We calculated the band gaps for 12 crystals that contain germanium and collected the results in the table below. The method was PBEsol+D3(BJ), and the program was Quantum ESPRESSO. We did not relax the structures in this step. They had already been relaxed with r2SCAN. The mean atomic mass depended only on the formula, so it was not part of the calculated results.

| crystal | structure | band gap (eV) | mean atomic mass (u) |
|---|---|---|---|
| Ge7C | P-43m | 0.000 | 65.05 |
| BeCu2GeSe4 | I-4 | 0.355 | 65.58 |
| BeCu2GeTe2Se2 | C2 | 0.000 | 77.73 |
| Si3GeO8 | P2 | 4.332 | 23.74 |
| CdGeP2 | I-42d | 0.740 | 61.75 |
| GeO2 | Pbcn | 2.026 | 34.88 |
| GeO2 | rutile | 1.694 | 34.88 |
| BeGeTeC | I2_12_12_1 | 0.000 | 55.31 |
| MgGeAs2 | I-42d | 0.685 | 61.69 |
| BeCu2GeTe4 | I-4 | 0.000 | 89.89 |
| SiGeO4 | Pnc2 | 3.438 | 27.45 |
| CdGeAs2 | I-42d | 0.000 | 83.72 |

The mean band gap was 2.873 eV for the 4 crystals that contain oxygen and 0.223 eV for all the others. The band gap and the mean atomic mass tended to move in opposite directions. Crystals whose band gap was larger mostly had a mean atomic mass that was lower. The trend did not hold for every pair. BeCu2GeSe4 had the larger band gap (0.355 eV against 0.000 eV), yet its mean atomic mass (65.58 u) was higher than that of BeGeTeC (55.31 u). Keep in mind that PBEsol+D3(BJ) usually gives band gaps that are smaller than the measured values.